## Films that contain carbon: surface energy and mean nearest-neighbour distance

Below you'll find surface energy and mean nearest-neighbour distance for 16 films that contain carbon. These are calculated values. I used UPET with PET-MAD-S 1.6.

| crystal | crystal structure | film | surface energy (J/m²) | mean nearest-neighbour distance (Å) |
|---|---|---|---|---|
| Ta6C2N(11-20) | P312 | 10.8 Å | 3.712 | 2.126 |
| Ta2NbC3(001) | Immm | 18.9 Å | 3.591 | 2.195 |
| TaNbC2(11-20) | R-3m | 9.4 Å | 3.434 | 2.150 |
| Mo2C(010) | Pbcn | 6.1 Å | 3.072 | 2.056 |
| Nb3CN2(010) | Amm2 | 4.6 Å | 3.013 | 2.017 |
| TaC(110) | zinc blende | 5.1 Å | 2.393 | 2.034 |
| TaSiC2(11-20) | R3m | 6.4 Å | 2.257 | 1.883 |
| TiTaNb2C4(110) | P4mm | 4.4 Å | 1.890 | 2.151 |
| Zr2SeC(11-20) | R-3m | 3.5 Å | 1.712 | 2.265 |
| Al2CS(11-20) | R-3m | 9.6 Å | 1.695 | 2.109 |
| Sc2CN(110) | P4/mmm | 6.9 Å | 1.454 | 2.239 |
| Si9C(11-20) | R3m | 3.7 Å | 1.001 | 2.131 |
| GePb2C(11-20) | R3m | 4.1 Å | 0.510 | 2.316 |
| Si2GeC(11-20) | P3m1 | 6.8 Å | 0.503 | 1.982 |
| PbCO3(001) | Pnma | 12.8 Å | 0.344 | 1.535 |
| ScGa3C3(11-20) | P-6m2 | 6.9 Å | 0.293 | 1.979 |

For surface energy, Ta6C2N(11-20) is at the top with 3.712 J/m². ScGa3C3(11-20) is at the bottom with 0.293 J/m². I see no clear link between surface energy and mean nearest-neighbour distance in this table. Group the crystals by whether they contain tantalum. The 6 that do have a mean surface energy of 2.880 J/m². The others come to 1.360 J/m².